Crystals that contain tin: band gaps

For 10 crystals that contain tin, the band gaps were computed at the r2SCAN level with GPAW 26.7.0. The table gives the results. The crystal structures had been relaxed with PBE before these calculations. The mean atomic mass column is computed from the chemical formula alone.

| crystal | band gap (eV) | mean atomic mass (u) |
|---|---|---|
| Ge2Sn (P3m1) | 0.0 | 87.99 |
| CuRh2Sn (Heusler) | 0.0 | 97.02 |
| AlSn (R-3m) | 0.0 | 72.85 |
| SiGe4Sn3 (P-43m) | 0.0 | 84.34 |
| TiFe2Sn (Heusler) | 0.4 | 69.57 |
| Sn3N4 (I-43d) | 0.5 | 58.88 |
| SnO2 (P4_2/nmc) | 1.3 | 50.24 |
| SiGe2SnO8 (Cmm2) | 2.1 | 35.00 |
| CaSnBi2O6 (R-3) | 3.1 | 67.27 |
| SrZrHfSnO6 (R3m) | 3.7 | 57.20 |

Crystals that contain oxygen (4 in the table) reach a mean band gap of 2.6 eV, compared with 0.1 eV for the rest. As the mean atomic mass grows, the band gap tends to fall, though not in every case. An exception appears between CaSnBi2O6 (mean atomic mass 67.27 u, band gap 3.1 eV) and SnO2 (mean atomic mass 50.24 u, band gap 1.3 eV). The mean atomic mass is higher for CaSnBi2O6, but its band gap is larger. A further exception is SrZrHfSnO6: its mean atomic mass of 57.20 u is higher than the 35.00 u of SiGe2SnO8, yet its band gap (3.7 eV) is larger than that of SiGe2SnO8 (2.1 eV). Whether each of these crystals can actually be made is not settled by such calculations, and some are known only on paper.